The table lists the work function, density of states near the Fermi level and mean nearest-neighbour distance of 8 films with (100) faces that contain selenium, calculated with PBEsol in VASP.

| crystal | crystal structure | film | work function (eV) | DOS within 0.2 eV of the Fermi level (states/eV per atom) | mean nearest-neighbour distance (Å) |
|---|---|---|---|---|---|
| SbSe3(100) | P4/mmm | 11.6 Å | 4.785 | 0.525 | 2.710 |
| Ir5Se2O8(100) | – | 11 Å, Se at the surface | 4.969 | 0.679 | 2.010 |
| Ti2GaSeS2(100) | C2 | 10.6 Å | 3.909 | 0.718 | 2.424 |
| Ti3Nb3Se2O10(100) | – | 10 Å, Se at the surface | 5.092 | 0.514 | 2.024 |
| Ru5Se2O8(100) | – | 11 Å, Se at the surface | 5.048 | 0.502 | 1.984 |
| Ta2Se(100) | P4/nmm | 8.4 Å | 4.108 | 0.965 | 2.651 |
| Sn5Se2O8(100) | – | 12 Å, Se at the surface | 4.817 | 0.097 | 2.126 |
| TiSe(100) | – | 10 Å, Se at the surface | 4.727 | 0.805 | 2.490 |

Crystals with a larger work function mostly had a lower density of states near the Fermi level. One exception was Ti3Nb3Se2O10(100): its work function was larger than that of Sn5Se2O8(100) (5.092 eV against 4.817 eV), yet its density of states near the Fermi level was higher (0.514 states/eV per atom against 0.097 states/eV per atom). Averaged over the 4 crystals that contain oxygen, the density of states near the Fermi level was 0.448 states/eV per atom. For the remaining crystals the mean was 0.753 states/eV per atom. Of all entries, the density of states near the Fermi level of Ta2Se(100) was highest (0.965 states/eV per atom), and that of Sn5Se2O8(100) was lowest (0.097 states/eV per atom).